**Effective electron mass and minimum direct gap of crystals that contain nitrogen**

The following table holds calculated effective electron mass and minimum direct gap for 7 crystals that contain nitrogen. CP2K 2026.2 was used with optB88-vdW for all of them. Structure relaxation was done separately, with PBE+D3(BJ).

| crystal | electron mass (mₑ) | minimum direct gap (eV) |
|---|---|---|
| Al2InBN4 (Cm) | 0.33 | 1.7 |
| Al2BAsN4 (Cm) | 1.14 | 1.9 |
| ScAl2BN4 (Cm) | 1.47 | 2.1 |
| AlGa2B3N6 (Amm2) | 0.53 | 2.3 |
| ZrHf3N4Cl4 (Cm) | 0.92 | 2.5 |
| AlB3N4 (Pmm2) | 0.88 | 3.0 |
| Al2GaBN4 (Cm) | 0.38 | 3.1 |

No crystal in the table has a minimum direct gap above that of Al2GaBN4, which is 3.1 eV. No crystal has one below that of Al2InBN4, which is 1.7 eV. For these crystals, knowing the minimum direct gap does not help to guess the effective electron mass.